# Data brief on crystals that contain lithium: formation energy and net spin moment per atom

This brief covers 13 crystals that contain lithium. The formation energy and net spin moment per atom in the table come from my PBE+U calculations in VASP.

| crystal | structure | formation energy (eV/atom) | net moment per atom (μB) |
|---|---|---|---|
| Li2Ti2VO7 | P2_1/m | -2.984 | 0.083 |
| LiFeAsO4 | Pnma | -1.930 | 0.000 |
| Li2VMnO5 | P4/nmm | -2.198 | 0.444 |
| Li2MnFeO4 | C2/c | -2.058 | 0.125 |
| Li3MnB2O6 | P2_1/c | -2.538 | 0.000 |
| SrLiEuPb3 | Fmmm | -0.389 | 1.193 |
| LiNi2AgF6 | Cmcm | -2.255 | 0.000 |
| Li2Nb2MnO7 | I4/mmm | -2.617 | 0.000 |
| Na3Li2FeF8 | R-3m | -2.935 | 0.357 |
| LiCoPtF6 | Cc | -2.139 | 0.000 |
| Na3Li2CoF8 | R-3m | -2.804 | 0.286 |
| Li2MnCu3F8 | R-3m | -2.240 | 0.429 |
| Li6CoB4O10 | P-1 | -2.555 | 0.143 |

The formation energy does not follow the net spin moment per atom in any clear way here.